Each row gives one of 11 crystals of two elements, with the density and phonon-limited resistivity at 300 K calculated with r2SCAN in the unnamed plane-wave code.

```
crystal,structure,density (g/cm³),resistivity from phonons at 300 K (μΩ cm)
AgAu,Pmma,14.529,3
InPd5,P-62m,11.462,9
TaPt,P4/mmm,19.371,10
Pd3Pt,Cu3Au type,14.270,11
PdSn2,fluorite,8.390,12
RhSn2,fluorite,8.844,14
AuRh,P4/nmm,15.889,17
TiN,NiAs type,5.233,17
Ti2Si,P-62m,4.377,28
Ti3Au,Pm-3n,8.603,44
Y3O,P6_322,5.018,98
```

Of the crystals listed, TaPt has the highest density, at 19.371 g/cm³, and Ti2Si the lowest, at 4.377 g/cm³. The density mostly falls as the phonon-limited resistivity at 300 K rises across the table. One exception is AuRh. It has a higher phonon-limited resistivity at 300 K than InPd5, 17 μΩ cm against 9 μΩ cm, but a higher density, 15.889 g/cm³ against 11.462 g/cm³. The tendency also fails for TaPt compared with AgAu. Although TaPt has a higher phonon-limited resistivity at 300 K, 10 μΩ cm against 3 μΩ cm, its density is higher: 19.371 g/cm³ against 14.529 g/cm³.